# Table of layer spacing, energy above the bulk and mean nearest-neighbour distance for sheets that contain antimony

Each row of the table is one of 10 sheets that contain antimony. The columns hold layer spacing, energy above the bulk and mean nearest-neighbour distance. These were obtained from calculations with PET-MAD-S 1.6+D3(BJ) in UPET.

| crystal | form | layer spacing (Å) | energy above the bulk (J/m²) | mean nearest-neighbour distance (Å) |
|---|---|---|---|---|
| BiSbTe3 | 3 layers | 10.55 | 0.350 | 3.05 |
| Bi3SbTe6 | 2 layers | 10.60 | 0.324 | 3.05 |
| BiSbI6 | 2 layers | 6.94 | 0.194 | 3.04 |
| Sb2Te2S | 3 layers | 9.92 | 0.419 | 2.89 |
| Bi3SbTe3S3 | 2 layers | 9.92 | 0.329 | 2.88 |
| SbAsTe2S | 3 layers | 9.88 | 0.386 | 2.84 |
| BiSbBr6 | 2 layers | 6.38 | 0.200 | 2.83 |
| SbBr3 | 4 layers | 6.34 | 0.205 | 2.82 |
| Sb2S3 | 3 layers | 9.13 | 0.364 | 2.70 |
| MgSbSe3 | 3 layers | 6.79 | 0.347 | 2.54 |

BiSbTe3 and BiSbI6 have nearly the same mean nearest-neighbour distance, 3.05 Å and 3.04 Å. Their layer spacing differs clearly, with 10.55 Å for BiSbTe3 and 6.94 Å for BiSbI6. In this table, a larger mean nearest-neighbour distance tends to go with a larger layer spacing. The tendency has exceptions. Compare BiSbI6 with Bi3SbTe3S3. The mean nearest-neighbour distance is 3.04 Å for BiSbI6 and 2.88 Å for Bi3SbTe3S3, so it is larger for BiSbI6. The layer spacing is 6.94 Å for BiSbI6 and 9.92 Å for Bi3SbTe3S3, which is smaller for BiSbI6. A further exception concerns BiSbBr6 and Sb2S3. Of the two, BiSbBr6 has the larger mean nearest-neighbour distance: 2.83 Å compared with 2.70 Å. Yet the layer spacing of BiSbBr6 is smaller than that of Sb2S3: 6.38 Å compared with 9.13 Å.